Point defects in crystals that contain silicon: gap between filled and empty levels and maximum atomic spin moment

The table lists gap between filled and empty levels and maximum atomic spin moment for 12 point defects in crystals that contain silicon, all computed with HSEsol in VASP. Geometries come from an earlier relaxation with PBEsol.

| crystal | crystal structure | defect | gap between filled and empty levels (eV) | max. spin moment of an atom (μB) |
|---|---|---|---|---|
| MgSiN2 | R3m | 7.14% C | 0.0 | 0.4 |
| Si5GeN8 | Pm | 20% Al | 0.0 | 0.3 |
| Si2GeN4 | Cc | Cr-doped, cell of 28 atoms | 2.5 | 1.9 |
| Si3Ge3N8 | Pm | 6.25% C | 1.9 | 0.4 |
| SiO2 | P3_221 | 16.7% N | 2.6 | 0.6 |
| SiGe5N8 | Pm | N vacancy (site 2 of 8), cell of 27 atoms | 1.0 | 0.2 |
| SnSiO4 | Cmmm | Sn vacancy, cell of 23 atoms | 0.0 | 0.3 |
| Cs2SiSe3 | C2/m | 16.7% Al | 0.3 | 0.2 |
| CaFeSi2O6 | C2/c | 8.33% N | 1.8 | 4.0 |
| TiSiO4 | Cmmm | N-doped, cell of 24 atoms | 1.7 | 0.5 |
| LuNbSi2O8 | I-4m2 | Ga-doped, cell of 36 atoms | 0.0 | 0.1 |
| La2Si3N4O3 | P-42_1m | 16.7% B | 0.5 | 0.2 |

Where the gap between filled and empty levels is larger, the maximum atomic spin moment is mostly larger as well. The N vacancy in SiGe5N8 and MgSiN2 with 7.14% C go against this: the N vacancy in SiGe5N8 has the larger gap between filled and empty levels (1.0 eV vs 0.0 eV), yet its maximum atomic spin moment is smaller (0.2 μB vs 0.4 μB).